This table contains 14 crystals that contain boron and their formation energy and elastic constant C11, each calculated with PBEsol in the unnamed code.

| crystal | formation energy (eV/atom) | C11 (GPa) |
|---|---|---|
| LaAg3B2 (P6/mmm) | 0.3476 | 194 |
| In2BP3 (P3m1) | 0.1060 | 103 |
| GaB3As4 (P3m1) | 0.0634 | 210 |
| In5BN6 (P31m) | −0.0598 | 250 |
| GaB2P3 (P3m1) | −0.2006 | 233 |
| InCu2BSe4 (I-4) | −0.2410 | 105 |
| Y3ScIn4B4N12 (P3m1) | −0.4653 | 197 |
| SrPt6B2 (P6/mmm) | −0.5329 | 268 |
| ThB2C (R-3m) | −0.5576 | 421 |
| LaB6 (Pm-3m) | −0.5641 | 489 |
| MoB (I4_1/amd) | −0.5681 | 585 |
| TaB2 (P6_3/mmc) | −0.7111 | 584 |
| NbB2 (P6/mmm) | −0.7899 | 618 |
| SiBPN4 (R3) | −0.9138 | 444 |

Crystals with a higher elastic constant C11 tend to have a lower formation energy. The tendency does not hold for GaB3As4 and InCu2BSe4. The elastic constant C11 of GaB3As4 is higher, 210 GPa against 105 GPa, but its formation energy, 0.0634 eV/atom, is higher than that of InCu2BSe4, −0.2410 eV/atom.